Consider 12 films that contain tin. For each of them, ionisation energy, minimum direct gap and electron affinity were calculated with PBE+D3(BJ), using VASP, and the results are collected in the table. Before these calculations, all structures were relaxed with a different method, PBEsol.

```
crystal          crystal structure             film  ionisation energy (eV)  minimum direct gap (eV)  electron affinity (eV)
GeSnO4(001)                 P2_1/c            9.8 Å                     7.5                    0.915                     6.6
SnO2(001)                   rutile            8.0 Å                     6.3                    0.548                     5.8
Sn2SeS3(110)                  Imm2           15.7 Å                     5.8                    0.580                     5.3
MgSnN2(11-20)                  R3m            6.8 Å                     5.0                    0.415                     4.6
Si3SnC4(11-20)                P3m1            8.0 Å                     5.0                    0.591                     4.5
ZnSnSbAs(11-20)                R3m           10.6 Å                     4.8                    0.410                     4.4
SnGeSiC(11-20)                P3m1            3.7 Å                     4.8                    0.767                     4.0
SiGeSn(001)                   C2/m  5.3 Å, H-capped                     4.9                    1.292                     3.6
SiSn3(11-20)                  P3m1  8.8 Å, H-capped                     4.7                    1.318                     3.5
Li2SnN2(11-20)               P-3m1            6.5 Å                     4.3                    0.941                     3.5
MgSnO3(0001)                   R-3            9.4 Å                     6.1                    3.187                     3.0
Ba2Sn(010)                    Pnma           11.1 Å                     2.4                    0.211                     2.2
```

At the top of the range stands GeSnO4(001), with an electron affinity of 6.6 eV. At the bottom stands Ba2Sn(010), with 2.2 eV. Next, set electron affinity against ionisation energy. On the whole, the crystals with a larger electron affinity are those with a higher ionisation energy. ZnSnSbAs(11-20) runs against this trend. Its electron affinity is larger than that of MgSnO3(0001) (4.4 eV against 3.0 eV), yet its ionisation energy is lower (4.8 eV against 6.1 eV). If only the 3 crystals that contain oxygen are taken, the mean electron affinity is 5.1 eV. Without them it is 4.0 eV.